## Crystals of space group P-6m2: computed elastic constant C44 and density

We calculate the elastic constant C44 and density of 16 crystals of space group P-6m2 with PET-OMat-S, using UPET, and collect the results in the table below.

```
crystal	C44 (GPa)	density (g/cm³)
Mn2TeSe	21.18	6.2
VW2N3	131.45	13.0
CaMg4Sc	15.26	2.0
Al6CoCu	25.79	4.0
Y2MgC2	8.66	4.1
Zr2Hf2CN3	71.48	9.7
GaCu6Bi	43.54	9.5
Mg2TeSe	16.47	4.4
Ga6CuPt	0.08	8.0
TaNi6Si3Ge3	82.17	8.4
Ta4AlGeC2	140.37	12.2
Ti4PdSi	39.63	5.7
Ta2Nb3N5	196.69	10.7
CoCu6Pt	40.76	10.7
Ta5MoN6	174.11	13.9
K3Li3Bi2	2.69	3.3
```

Among the crystals, Ta5MoN6 reaches the highest density with 13.9 g/cm³, while CaMg4Sc shows the lowest density with 2.0 g/cm³. Crystals with a higher density mostly have a higher elastic constant C44 as well. A case that does not fit is the comparison of Ga6CuPt (density 8.0 g/cm³, elastic constant C44 0.08 GPa) with Al6CoCu (density 4.0 g/cm³, elastic constant C44 25.79 GPa), where the higher density is accompanied by a lower elastic constant C44. The 3 crystals that contain magnesium have a mean density of 3.5 g/cm³, and the others have one of 8.9 g/cm³.